The densities of states near the Fermi level of 6 crystals that contain titanium were computed in PySCF at the LDA level and are listed here. Before these calculations, all structures had been relaxed with PBE+D3(BJ). The mean atomic mass comes from the chemical formula, not from the calculations.

```
crystal      structure  DOS within 0.2 eV of the Fermi level (states/eV per atom)  mean atomic mass (u)
TiS2         CdI2 type                                                       0.20                  37.3
HfTiSe4          P-3m1                                                       0.22                  90.4
Ti3Se5S           P3m1                                                       0.31                  63.4
HfTiTe4          P-3m1                                                       0.38                 122.8
TiSn2Te3Se3       P3m1                                                       0.42                 100.6
TiReTe2S2        P-6m2                                                       0.78                  92.2
```

The highest density of states near the Fermi level in the table belongs to TiReTe2S2, at 0.78 states/eV per atom, and the lowest to TiS2, at 0.20 states/eV per atom. Where the density of states near the Fermi level is higher, the mean atomic mass is usually higher too. The tendency fails for TiReTe2S2 and HfTiTe4. Although TiReTe2S2 has the higher density of states near the Fermi level, 0.78 states/eV per atom against 0.38 states/eV per atom, its mean atomic mass of 92.2 u is lower than the 122.8 u of HfTiTe4. Of the crystals listed, 3 contain tellurium. Their mean density of states near the Fermi level is 0.53 states/eV per atom, while that of the others is 0.24 states/eV per atom.